**Band gaps of crystals of space group P3m1**

This table gives calculated band gaps for 8 crystals of space group P3m1. The calculations used WC and were run in SIESTA. Before the calculations, each structure was relaxed with PBEsol. No calculation was needed for the mean atomic mass. It is fixed by each formula.

```
crystal   mean atomic mass (u)  band gap (eV)
ScAl4BN6                    21          2.339
TiSiC2                      25          1.044
ZrSiC2                      36          0.638
AlGa2PN2                    38          0.000
HfSiC2                      58          0.947
GaAlAs2                     62          0.761
ZrTaCN                      75          0.000
WMoC                        97          0.000
```

Going down the group, the band gap does not change in one direction: TiSiC2 1.044 eV, ZrSiC2 0.638 eV, HfSiC2 0.947 eV. As a rule, a larger band gap comes with a lower mean atomic mass here, with some exceptions. HfSiC2 and ZrSiC2 are an exception. HfSiC2 has a larger band gap than ZrSiC2 (0.947 eV and 0.638 eV), but a higher mean atomic mass (58 u and 36 u).

As a rule, WC underestimates band gaps relative to measurement. Keep in mind that some of these crystals have only been described on paper. The calculations do not tell us whether all of them can be made.